For 15 crystals of space group R-3m that contain fluorine, birefringence and lattice parameter a were calculated with PBEsol in VASP 6.6.1 and are tabulated below. The mean atomic mass is taken from the formula rather than computed.

| crystal | birefringence, extraordinary less ordinary index | a (Å) | mean atomic mass (u) |
|---|---|---|---|
| LiHF2 | 0.10 | 2.98 | 11.5 |
| NaHF2 | 0.07 | 3.46 | 15.5 |
| KHF2 | 0.05 | 4.04 | 19.5 |
| CsYF4 | 0.02 | 4.02 | 49.6 |
| NaYF4 | 0.01 | 3.89 | 31.3 |
| KYF4 | 0.01 | 3.96 | 34.0 |
| SrCaF4 | 0.00 | 3.97 | 33.9 |
| BaSrF4 | 0.00 | 4.21 | 50.2 |
| NaScF4 | 0.00 | 3.72 | 24.0 |
| CaPbF4 | -0.01 | 4.01 | 53.9 |
| SrCdF4 | -0.01 | 3.96 | 46.0 |
| SrPbF4 | -0.01 | 4.13 | 61.8 |
| ScOF | -0.12 | 3.54 | 26.7 |
| Ba2CuO2F | -0.14 | 4.16 | 64.9 |
| BiOF | -0.17 | 3.97 | 81.3 |

The highest birefringence belongs to LiHF2 (0.10), the lowest to BiOF (-0.17). Where the mean atomic mass is higher, the birefringence is usually lower.

This does not hold for CsYF4 and ScOF. Although CsYF4 has the higher mean atomic mass (49.6 u against 26.7 u), its birefringence of 0.02 is higher than the -0.12 of ScOF. Compared with NaScF4, KYF4 too has a higher mean atomic mass (34.0 u to 24.0 u) and yet a higher birefringence (0.01 to 0.00). For the 3 entries that contain oxygen, the mean birefringence comes to -0.14, compared with 0.02 for the rest.